The following table holds calculated mean nearest-neighbour distance, formation energy and electronic permittivity for 7 crystals of space group Amm2. The calculations used PBEsol and were run in VASP 6.6.1.

```
crystal,mean nearest-neighbour distance (Å),formation energy (eV/atom),electronic relative permittivity
Y3BiS2O4,2.387,-2.642,6.737
Mg3ZnS3O,2.147,-1.506,5.410
Ba2ZrTiO6,2.126,-3.304,5.211
BaSrTi2O6,2.080,-3.251,6.244
Li8GeSnO8,1.886,-1.993,3.173
Li4Si2PN3,1.817,-0.279,5.102
MgV2O6,1.755,-2.470,3.622
```

- No crystal here exceeds Y3BiS2O4 in mean nearest-neighbour distance, and none falls below MgV2O6.
- The electronic permittivity and the mean nearest-neighbour distance mostly rise together: crystals with a higher electronic permittivity usually show a larger mean nearest-neighbour distance.
- The tendency does not hold for BaSrTi2O6 and Mg3ZnS3O. Although BaSrTi2O6 has a higher electronic permittivity (6.244, compared with 5.410), its mean nearest-neighbour distance is smaller: 2.080 Å against 2.147 Å.